We calculated the lattice parameter a and density for 11 crystals with the rock-salt structure with PBE in VASP, and the results are listed below. The mean atomic mass is worked out from the formula, not from the calculations.

```
crystal	mean atomic mass (u)	a (Å)	density (g/cm³)
MnSi	42	4.845	4.85
GaSn	94	5.805	6.40
SiBi	119	5.867	7.80
CsSe	106	7.342	3.56
ZrC	52	4.710	6.56
BeI	68	5.582	5.19
PdBr	93	5.492	7.47
InHg	158	6.158	8.97
TbW	171	5.816	11.57
AlCo	43	4.789	5.20
KRu	70	6.141	4.02
```

There is a tendency here: a larger lattice parameter a usually goes along with a higher mean atomic mass. Here is one case that does not fit: the lattice parameter a is 7.342 Å for CsSe and 5.816 Å for TbW, while the mean atomic mass is 106 u for CsSe and 171 u for TbW, so CsSe has the lower mean atomic mass of the two.